Listed below are the Young's modulus, density of states near the Fermi level and minimum optical phonon frequency of 6 crystals of space group P6_3/mmc. The numbers come from calculations with PBE as the method and VASP as the code.

| crystal | Young's modulus (GPa) | DOS within 0.2 eV of the Fermi level (states/eV per atom) | min. optical phonon at Γ (cm⁻¹) |
|---|---|---|---|
| Nb2BP | 341.11 | 0.3 | 132 |
| TiMoN2 | 504.15 | 0.6 | 126 |
| VCoP2 | 238.19 | 0.6 | 130 |
| MgGa2P2 | 104.49 | 0.1 | 53 |
| TiGe | 49.22 | 0.3 | 102 |
| Na2LiSn | 19.66 | 0.7 | 48 |

The Young's modulus spans from 19.66 GPa for Na2LiSn to 504.15 GPa for TiMoN2. As a rule, where the minimum optical phonon frequency is higher, the Young's modulus is higher too. Nb2BP and TiMoN2 go against this tendency: Nb2BP has the higher minimum optical phonon frequency (132 cm⁻¹ against 126 cm⁻¹), yet its Young's modulus is lower, 341.11 GPa against 504.15 GPa.